Computed maximum atomic spin moment, outward shift of the neighbours and maximum shift of a host atom in silicon vacancies

I ran PBEsol calculations in VASP 6.6.1 for 6 silicon vacancies. The table gives the resulting maximum atomic spin moment, outward shift of the neighbours and maximum shift of a host atom for each of them.

```
crystal  crystal structure                        defect  max. spin moment of an atom (μB)  mean outward shift of neighbours (Å)  max. shift of a host atom (Å)
FeCo2Si            Heusler  Si vacancy, cell of 31 atoms                               2.7                                −0.013                           0.04
MnSi                 P2_13  Si vacancy, cell of 31 atoms                               1.9                                −0.029                           0.06
SiC            zinc blende  Si vacancy, cell of 31 atoms                               0.2                                 0.162                           0.16
MgSiO3                Pnma  Si vacancy, cell of 39 atoms                               0.4                                 0.161                           0.29
SiGeN2O               P2_1  Si vacancy, cell of 29 atoms                               0.7                                 0.016                           0.36
SiO2                P3_221  Si vacancy, cell of 26 atoms                               0.8                                −0.151                           0.53
```

No crystal in the table has an outward shift of the neighbours above that of the Si vacancy in SiC (0.162 Å) or below that of the Si vacancy in SiO2 (−0.151 Å). I see a tendency for outward shift of the neighbours and maximum atomic spin moment to move in opposite directions, with some exceptions. There are exceptions, such as the Si vacancy in FeCo2Si and the Si vacancy in SiO2: the Si vacancy in FeCo2Si has the larger outward shift of the neighbours (−0.013 Å against −0.151 Å), yet its maximum atomic spin moment is larger (2.7 μB against 0.8 μB).